The rows hold 8 crystals that contain strontium. Their minimum direct gaps are calculated values, obtained with HSE06@PBE in GPAW 26.7.0. The geometries come from an earlier relaxation with PBEsol. Mean atomic mass comes from the formula alone, not from the calculations.

| crystal | structure | minimum direct gap (eV) | mean atomic mass (u) |
|---|---|---|---|
| SrGa2As2 | P2_1/c | 1.812 | 75 |
| Sr3Nb4Pb3S16 | C2/m | 2.637 | 68 |
| CsSrH3 | cubic perovskite | 3.792 | 45 |
| Sr2ZrSnO6 | Pmm2 | 4.762 | 48 |
| SrSnF4 | R-3m | 5.077 | 47 |
| SrCaZr2O6 | P4/mmm | 5.620 | 41 |
| SrPbF4 | P4/mmm | 6.441 | 62 |
| SrLi2SiO4 | P3_121 | 6.723 | 24 |

Where the mean atomic mass is higher, the minimum direct gap is mostly smaller. SrPbF4 breaks the tendency. With 62 u, its mean atomic mass is higher than the 45 u of CsSrH3. Its minimum direct gap of 6.441 eV is larger than the 3.792 eV of CsSrH3. SrLi2SiO4 has the largest minimum direct gap in the table, 6.723 eV. SrGa2As2 has the smallest minimum direct gap, 1.812 eV.